### Crystals of space group P4/mmm: formation energy, bulk modulus and mean nearest-neighbour distance

The calculations used HSE06 in the unnamed plane-wave code and cover 14 crystals of space group P4/mmm. For each, the table gives the formation energy, bulk modulus and mean nearest-neighbour distance.

| crystal | formation energy (eV/atom) | bulk modulus (GPa) | mean nearest-neighbour distance (Å) |
|---|---|---|---|
| Y3Zn2Ag | -0.38 | 63.27 | 3.110 |
| Y3Zn2Au | -0.57 | 69.31 | 3.089 |
| Y3Zn2Cu | -0.34 | 63.12 | 3.063 |
| InAg2Au | -0.13 | 94.46 | 2.924 |
| AlInSe2 | -0.40 | 63.45 | 2.818 |
| TiNbAl2 | -0.43 | 138.51 | 2.815 |
| In4AuPd | -0.41 | 78.60 | 2.789 |
| Nb5Mo3 | -0.12 | 214.68 | 2.755 |
| In2Ru | -0.20 | 119.31 | 2.732 |
| Al3NiAg2 | -0.25 | 109.40 | 2.645 |
| Cu5Ag | 0.05 | 117.18 | 2.565 |
| Ga2Ru | -0.44 | 148.38 | 2.534 |
| Al4Ni3Ru | -0.80 | 185.44 | 2.499 |
| Ca2Ti2O5 | -2.97 | 157.05 | 2.086 |

Across the table, the bulk modulus spans from 63.12 GPa for Y3Zn2Cu up to 214.68 GPa for Nb5Mo3. Crystals with a higher bulk modulus tend to have a smaller mean nearest-neighbour distance.

The tendency does not hold for TiNbAl2 and Al3NiAg2. Although TiNbAl2 has a higher bulk modulus, 138.51 GPa compared with 109.40 GPa, its mean nearest-neighbour distance of 2.815 Å is larger than the 2.645 Å of Al3NiAg2. The comparison of Nb5Mo3 with Cu5Ag also departs from the tendency. The bulk modulus is 214.68 GPa for Nb5Mo3 and 117.18 GPa for Cu5Ag, so it is higher for Nb5Mo3. The mean nearest-neighbour distance of Nb5Mo3, 2.755 Å, is nonetheless larger than the 2.565 Å obtained for Cu5Ag. The mean bulk modulus is 65.23 GPa among the 3 crystals that contain zinc and 129.68 GPa among the others. Along Y3Zn2Cu 63.12 GPa, Y3Zn2Ag 63.27 GPa, Y3Zn2Au 69.31 GPa, where only one element changes down a group, each step raises the bulk modulus.